# Results for crystals of four elements: minimum direct gaps

Listed below are 8 crystals of four elements together with their minimum direct gaps, as obtained from calculations with PBEsol+D3(BJ) in PySCF. The geometries were not optimized with the present method. They had been relaxed with r2SCAN in advance. The column for mean atomic mass requires no calculation, since it is determined by the chemical formula.

```
crystal     structure  minimum direct gap (eV)  mean atomic mass (u)
Ca2SiGeO6       Fm-3m                     1.96                 27.69
Sr2SiGeO6       Fm-3m                     1.15                 37.19
Al4SbAsP2         R3m                     0.57                 45.82
AlGaInP3         P3m1                     1.02                 50.74
Cd5TeSe2S2      I-4m2                     0.33                 91.17
CsGeI2Br       P4/mmm                     0.21                107.85
CsPbI2Br       P4/mmm                     1.07                134.76
Pb5TeSe2S2      I-4m2                     0.30                138.57
```

Crystals with a higher mean atomic mass tend to have a smaller minimum direct gap, although the relation is not strict. A counterexample is provided by CsPbI2Br and Al4SbAsP2. The former has the higher mean atomic mass, 134.76 u as opposed to 45.82 u, but the larger minimum direct gap, 1.07 eV as opposed to 0.57 eV. The crystals Ca2SiGeO6 and CsGeI2Br mark the two ends of the range in minimum direct gap, with 1.96 eV and 0.21 eV, respectively. It should be kept in mind that not every crystal considered here is known to be synthesisable. Some exist only as calculated structures.